# A table of net spin moments per atom for crystals that contain selenium

The table below collects the net spin moments per atom for 7 crystals that contain selenium, computed with rVV10 in VASP. One column doesn't come from the calculations at all. The mean atomic mass follows directly from each formula.

| crystal | net moment per atom (μB) | mean atomic mass (u) |
|---|---|---|
| FeSe (Cmme) | 0.00 | 67.4 |
| ReWSeS3 (P3m1) | 0.00 | 90.9 |
| IrMoSe4 (P2/m) | 0.23 | 100.7 |
| TaFeSe2S2 (P-6m2) | 0.26 | 76.5 |
| FeSbSe2S2 (P-6m2) | 0.31 | 66.6 |
| VFeSe2S2 (P-6m2) | 0.38 | 54.8 |
| VCrP2Se8 (C2) | 0.40 | 66.4 |

In mean atomic mass, FeSe and FeSbSe2S2 are almost level, 67.4 u against 66.6 u. In net spin moment per atom they are clearly apart, 0.00 μB against 0.31 μB. On the whole, mean atomic mass and net spin moment per atom pull in opposite directions, in the sense that crystals whose mean atomic mass is higher mostly have a smaller net spin moment per atom. One exception is IrMoSe4 against FeSe: IrMoSe4 has the higher mean atomic mass (100.7 u against 67.4 u), yet its net spin moment per atom is larger, 0.23 μB against 0.00 μB.